Survey of films with (11-20) faces with respect to work function, surface energy, density of states near the Fermi level and mean nearest-neighbour distance

Listed below are 17 films with (11-20) faces together with their work function, surface energy, density of states near the Fermi level and mean nearest-neighbour distance. Each value is the result of a PBE calculation performed in the unnamed code.

```json
[
  {"crystal": "Ni3Ir(11-20)", "crystal structure": "R-3m", "film": "6.5 Å", "work function (eV)": 4.57, "surface energy (J/m²)": 2.27, "DOS within 0.2 eV of the Fermi level (states/eV per atom)": 1.81, "mean nearest-neighbour distance (Å)": 2.425},
  {"crystal": "CoRh(11-20)", "crystal structure": "WC type", "film": "5.3 Å", "work function (eV)": 4.54, "surface energy (J/m²)": 2.32, "DOS within 0.2 eV of the Fermi level (states/eV per atom)": 1.29, "mean nearest-neighbour distance (Å)": 2.470},
  {"crystal": "FePd(11-20)", "crystal structure": "R-3m", "film": "9.5 Å", "work function (eV)": 4.35, "surface energy (J/m²)": 1.66, "DOS within 0.2 eV of the Fermi level (states/eV per atom)": 0.94, "mean nearest-neighbour distance (Å)": 2.577},
  {"crystal": "RuBiO3(11-20)", "crystal structure": "R3c", "film": "5.8 Å", "work function (eV)": 4.28, "surface energy (J/m²)": 0.67, "DOS within 0.2 eV of the Fermi level (states/eV per atom)": 0.67, "mean nearest-neighbour distance (Å)": 2.004},
  {"crystal": "HfNbAlC(11-20)", "crystal structure": "P-3m1", "film": "4.8 Å", "work function (eV)": 3.71, "surface energy (J/m²)": 2.36, "DOS within 0.2 eV of the Fermi level (states/eV per atom)": 0.67, "mean nearest-neighbour distance (Å)": 2.296},
  {"crystal": "Zr2SnC(11-20)", "crystal structure": "P6_3/mmc", "film": "5.1 Å", "work function (eV)": 3.29, "surface energy (J/m²)": 1.86, "DOS within 0.2 eV of the Fermi level (states/eV per atom)": 0.63, "mean nearest-neighbour distance (Å)": 2.401},
  {"crystal": "Al2Tl2CoAu(11-20)", "crystal structure": "R-3m", "film": "8.4 Å", "work function (eV)": 4.26, "surface energy (J/m²)": 0.82, "DOS within 0.2 eV of the Fermi level (states/eV per atom)": 0.63, "mean nearest-neighbour distance (Å)": 2.543},
  {"crystal": "TaW2N3(11-20)", "crystal structure": "P-6m2", "film": "8.7 Å", "work function (eV)": 4.43, "surface energy (J/m²)": 1.89, "DOS within 0.2 eV of the Fermi level (states/eV per atom)": 0.52, "mean nearest-neighbour distance (Å)": 2.127},
  {"crystal": "MoC(11-20)", "crystal structure": "WC type", "film": "7.3 Å", "work function (eV)": 4.23, "surface energy (J/m²)": 3.33, "DOS within 0.2 eV of the Fermi level (states/eV per atom)": 0.47, "mean nearest-neighbour distance (Å)": 2.116},
  {"crystal": "Si2GeC(11-20)", "crystal structure": "P3m1", "film": "5.2 Å", "work function (eV)": 4.93, "surface energy (J/m²)": 0.56, "DOS within 0.2 eV of the Fermi level (states/eV per atom)": 0.46, "mean nearest-neighbour distance (Å)": 1.998},
  {"crystal": "GaHg2PtPb2(11-20)", "crystal structure": "R-3m", "film": "9.5 Å", "work function (eV)": 4.13, "surface energy (J/m²)": 0.41, "DOS within 0.2 eV of the Fermi level (states/eV per atom)": 0.42, "mean nearest-neighbour distance (Å)": 2.861},
  {"crystal": "Nb2CN(11-20)", "crystal structure": "R-3m", "film": "7.9 Å", "work function (eV)": 3.71, "surface energy (J/m²)": 2.62, "DOS within 0.2 eV of the Fermi level (states/eV per atom)": 0.42, "mean nearest-neighbour distance (Å)": 2.111},
  {"crystal": "NaCu4Sb2(11-20)", "crystal structure": "R-3m", "film": "4.3 Å", "work function (eV)": 4.18, "surface energy (J/m²)": 0.65, "DOS within 0.2 eV of the Fermi level (states/eV per atom)": 0.36, "mean nearest-neighbour distance (Å)": 2.612},
  {"crystal": "BaSi2(11-20)", "crystal structure": "CdI2 type", "film": "10.2 Å", "work function (eV)": 3.04, "surface energy (J/m²)": 0.45, "DOS within 0.2 eV of the Fermi level (states/eV per atom)": 0.32, "mean nearest-neighbour distance (Å)": 2.741},
  {"crystal": "In2SbP(11-20)", "crystal structure": "R-3m", "film": "4.0 Å", "work function (eV)": 4.60, "surface energy (J/m²)": 0.36, "DOS within 0.2 eV of the Fermi level (states/eV per atom)": 0.29, "mean nearest-neighbour distance (Å)": 2.637},
  {"crystal": "SiGe2Pb(11-20)", "crystal structure": "R3m", "film": "6.3 Å", "work function (eV)": 4.18, "surface energy (J/m²)": 0.45, "DOS within 0.2 eV of the Fermi level (states/eV per atom)": 0.28, "mean nearest-neighbour distance (Å)": 2.484},
  {"crystal": "Si5Pb3(11-20)", "crystal structure": "R3m", "film": "6.4 Å", "work function (eV)": 4.28, "surface energy (J/m²)": 0.38, "DOS within 0.2 eV of the Fermi level (states/eV per atom)": 0.20, "mean nearest-neighbour distance (Å)": 2.546}
]
```

No crystal in the table exceeds the density of states near the Fermi level of Ni3Ir(11-20), which is 1.81 states/eV per atom, and none falls below that of Si5Pb3(11-20), which is 0.20 states/eV per atom. There is a general tendency for the surface energy to be higher in crystals with a higher density of states near the Fermi level.

One departure from the trend concerns RuBiO3(11-20) and Nb2CN(11-20). With a density of states near the Fermi level of 0.67 states/eV per atom, RuBiO3(11-20) lies above Nb2CN(11-20) at 0.42 states/eV per atom, but its surface energy, 0.67 J/m², is lower than that of Nb2CN(11-20), 2.62 J/m². The tendency likewise fails for FePd(11-20) relative to MoC(11-20). With values of 0.94 states/eV per atom and 0.47 states/eV per atom, the density of states near the Fermi level of FePd(11-20) is higher, whereas its surface energy (1.66 J/m²) is lower than that of MoC(11-20) (3.33 J/m²). The mean density of states near the Fermi level is 0.32 states/eV per atom for the 4 crystals that contain silicon and 0.70 states/eV per atom for all other crystals in the table.